Here we look at 9 films with (11-20) faces. For each one, the table gives the surface energy and mean nearest-neighbour distance, calculated with PET-OMAD-S using UPET.

| crystal | crystal structure | film | surface energy (J/m²) | mean nearest-neighbour distance (Å) |
|---|---|---|---|---|
| ScHfSi(11-20) | P6_3/mmc | 9.3 Å | 1.4 | 2.789 |
| CdSnSb2(11-20) | R3m | 9.4 Å | 0.4 | 2.779 |
| AlCu(11-20) | R-3m | 8.3 Å | 1.4 | 2.523 |
| CuRu3(11-20) | P-6m2 | 8.1 Å | 3.1 | 2.517 |
| HfB2(11-20) | P6/mmm | 7.8 Å | 3.4 | 1.995 |
| W2CO(11-20) | P3m1 | 4.4 Å | 1.8 | 1.993 |
| MgZnO2(11-20) | R3m | 9.8 Å | 1.2 | 1.925 |
| WO3(11-20) | P6/mmm | 8.7 Å | 1.3 | 1.908 |
| CoAgO2(11-20) | R-3m | 7.1 Å | 1.6 | 1.902 |

The highest surface energy belongs to HfB2(11-20) (3.4 J/m²), and the lowest to CdSnSb2(11-20) (0.4 J/m²). If you compare the mean nearest-neighbour distance with the surface energy, no clear pattern shows up in this table.